## Maximum gap near the Fermi level and distance to the site's neighbours for a set of point defects in crystals that contain tin

For this exercise we took 11 point defects in crystals that contain tin and calculated their maximum gap near the Fermi level and distance to the site's neighbours with PBE, using VASP. The results are in the table.

| crystal | crystal structure | defect | max. gap near the Fermi level (eV) | mean distance to neighbours (Å) |
|---|---|---|---|---|
| TiNiSn | I-4m2 | Au-doped, +0.75% biaxial strain in the (001) plane, cell of 24 atoms | 0.31 | 2.71 |
| Cu2SnS3 | Cc | 25% Hg | 0.28 | 2.62 |
| Si5SnC6 | P31m | Ge-doped, cell of 36 atoms | 2.48 | 2.00 |
| SnO2 | Cmmm | 12.5% P, −2.4% biaxial strain in the (110) plane | 0.50 | 2.27 |
| Si7SnC8 | Pm | 12.5% N | 1.32 | 1.92 |
| Zn2GeSnN4 | Pc | 6.25% C | 0.53 | 2.07 |
| Mg2GeSnN4 | Pc | 12.5% C | 0.85 | 2.16 |
| GeSnO4 | Cmmm | In-doped, cell of 24 atoms | 0.76 | 2.15 |
| CdSnPb4Te6 | P-3m1 | Sb-doped, cell of 36 atoms | 0.50 | 3.15 |
| SnPb2O4 | P4_2/mbc | Ta-doped, cell of 28 atoms | 1.90 | 2.03 |
| Si2GeSnO8 | Pmmm | In-doped, cell of 48 atoms | 1.90 | 2.07 |

The maximum gap near the Fermi level and the distance to the site's neighbours tended to move in opposite directions. Crystals whose maximum gap near the Fermi level was larger mostly had a distance to the site's neighbours that was smaller. Not all crystals followed this. Compared with Zn2GeSnN4 with 6.25% C, Mg2GeSnN4 with 12.5% C had a larger maximum gap near the Fermi level, 0.85 eV against 0.53 eV, and still a larger distance to the site's neighbours, 2.16 Å against 2.07 Å. Of all the crystals, Sb-doped CdSnPb4Te6 had the largest distance to the site's neighbours (3.15 Å), while Si7SnC8 with 12.5% N had the smallest (1.92 Å). The 3 crystals that contain silicon had a mean distance to the site's neighbours of 2.00 Å. For the other crystals the mean was 2.40 Å.